**Density and mean nearest-neighbour distance of crystals of three elements**

The table lists the density and mean nearest-neighbour distance of 18 crystals of three elements, calculated with PET-OMAD-S+D3(BJ) in UPET. The mean atomic mass is not a result of the calculations but follows directly from the chemical formula.

```
crystal            density (g/cm³)  mean atomic mass (u)  mean nearest-neighbour distance (Å)
H3C4N (P-1)                   1.39                   8.1                                 1.17
AlB5N6 (P31m)                 3.53                  13.8                                 1.58
TiSiC2 (R3m)                  3.64                  25.0                                 1.92
SnSiO4 (Pmn2_1)               5.95                  35.1                                 1.85
Mg3AsP (Cmme)                 2.76                  35.8                                 2.57
GaInO3 (R-3)                  7.01                  46.5                                 1.98
BaTiO3 (Amm2)                 6.24                  46.6                                 2.07
Mg2Al2Se5 (P-3m1)             4.17                  55.3                                 2.44
AgGaS2 (I-42d)                4.94                  60.4                                 2.32
GeSn5C6 (P31m)                6.86                  61.5                                 2.08
ZrHf3O8 (Amm2)                9.75                  62.9                                 2.05
Cd5Se2S3 (R3m)                5.36                  81.6                                 2.52
Al3Ga2Sb5 (Imm2)              4.93                  82.9                                 2.62
W2SeS3 (Pmc2_1)               8.76                  90.5                                 2.41
As2Te2Se (R3m)                6.72                  96.8                                 2.75
WMoSe4 (Pmma)                 8.80                  99.3                                 2.50
Sb2Te2Se (R3m)                6.89                 115.5                                 2.92
W4Te3Se5 (P3m1)              10.31                 126.1                                 2.56
```

Among these crystals, Sb2Te2Se has the largest mean nearest-neighbour distance (2.92 Å) and H3C4N the smallest mean nearest-neighbour distance (1.17 Å). A larger mean nearest-neighbour distance is, for most entries, accompanied by a higher mean atomic mass. Mg3AsP and ZrHf3O8 run counter to this tendency. With 2.57 Å, Mg3AsP has a larger mean nearest-neighbour distance than ZrHf3O8 with 2.05 Å, but a lower mean atomic mass: 35.8 u compared with 62.9 u. A similar mean nearest-neighbour distance does not imply a similar mean atomic mass: Mg3AsP and W4Te3Se5 agree closely in mean nearest-neighbour distance (2.57 Å and 2.56 Å), yet their mean atomic masses are 35.8 u and 126.1 u.